Table of sheets that contain selenium with energy above the bulk and density of states near the Fermi level

Below are energy above the bulk and density of states near the Fermi level for 9 sheets that contain selenium. All numbers come from our own rVV10 calculations in the unnamed plane-wave code.

<table>
<tr><th>crystal</th><th>form</th><th>energy above the bulk (J/m²)</th><th>DOS within 0.2 eV of the Fermi level (states/eV per atom)</th></tr>
<tr><td>Ti2TaSe6</td><td>2 layers</td><td>0.46</td><td>0.5</td></tr>
<tr><td>HfTiSe4</td><td>3 layers</td><td>0.43</td><td>0.2</td></tr>
<tr><td>MnPSe3</td><td>single layer</td><td>0.33</td><td>0.2</td></tr>
<tr><td>TiNbSe</td><td>2 layers</td><td>0.58</td><td>0.7</td></tr>
<tr><td>Nb2PdSe2S4</td><td>2 layers</td><td>0.47</td><td>0.2</td></tr>
<tr><td>HfTi2Se6</td><td>2 layers</td><td>0.44</td><td>0.3</td></tr>
<tr><td>TaMoSe4</td><td>2 layers</td><td>0.51</td><td>0.6</td></tr>
<tr><td>TiSnSe4</td><td>4 layers</td><td>0.42</td><td>0.3</td></tr>
<tr><td>ReMoSeS3</td><td>3 layers</td><td>0.52</td><td>0.5</td></tr>
</table>

Among these crystals, TiNbSe shows the highest energy above the bulk (0.58 J/m²), while MnPSe3 shows the lowest (0.33 J/m²). We see a general tendency for a higher energy above the bulk to go with a higher density of states near the Fermi level. Nb2PdSe2S4 and TiSnSe4 do not fit the tendency. With the higher energy above the bulk (0.47 J/m² against 0.42 J/m²), Nb2PdSe2S4 still has the lower density of states near the Fermi level (0.2 states/eV per atom against 0.3 states/eV per atom).